The table gives calculated values of the shear modulus and longitudinal speed of sound for 14 crystals of space group Amm2. The calculations were done in UPET with PET-OMat-S.

```
crystal      shear modulus (GPa)  longitudinal speed of sound (km/s)
Mg7PbTe2Se6                 9.50                                3.69
Mg6AgSb                    10.11                                3.77
LaNbCoAu                   24.42                                3.76
MgCo3O4                    27.60                                5.94
Zn3GaNi3As                 29.70                                4.36
Ta3Nb4W2Mo                 46.25                                4.49
AlB3Sb4                    47.47                                5.09
Al3NiCuPt                  50.54                                5.15
Ti3Mn3InP                  53.78                                5.53
Ni2BC                      59.32                                6.40
NiPtIr2Si4                 70.31                                5.05
YIrC2                      74.27                                5.38
TaMnFe                     80.02                                4.97
TaW2MoC4                  225.49                                6.94
```

Looking at the shear modulus, the two ends of the range are TaW2MoC4 with 225.49 GPa and Mg7PbTe2Se6 with 9.50 GPa. Crystals with a higher shear modulus mostly have a higher longitudinal speed of sound as well, although this is a tendency and not a strict rule. TaMnFe departs from this tendency: its shear modulus is higher than that of MgCo3O4 (80.02 GPa against 27.60 GPa), yet its longitudinal speed of sound is lower (4.97 km/s against 5.94 km/s). If the table is split, the 3 crystals that contain carbon give a mean shear modulus of 119.69 GPa, and the remaining crystals give 40.88 GPa.